Given: the effective electron mass, effective hole mass and energy above the bulk of 8 single layers, as calculated with r2SCAN+D3(BJ)-ATM in the unnamed plane-wave code.

| crystal | electron mass (mₑ) | hole mass (mₑ) | energy above the bulk (J/m²) |
|---|---|---|---|
| CaBiS2F | 0.11 | 0.089 | 0.509 |
| GeBiTe3 | 0.13 | 0.672 | 0.231 |
| GaSe | 0.17 | 2.518 | 0.212 |
| InSe | 0.20 | 3.712 | 0.213 |
| GaTeCl | 0.31 | 0.304 | 0.209 |
| MoS2 | 0.43 | 2.826 | 0.309 |
| ZrS3 | 0.55 | 0.519 | 0.291 |
| CdMoTeO6 | 1.07 | 3.571 | 0.481 |

At 0.509 J/m², the energy above the bulk of CaBiS2F is the highest. At 0.209 J/m², that of GaTeCl is the lowest. Sorting by effective electron mass does not sort the crystals by energy above the bulk in any clear way.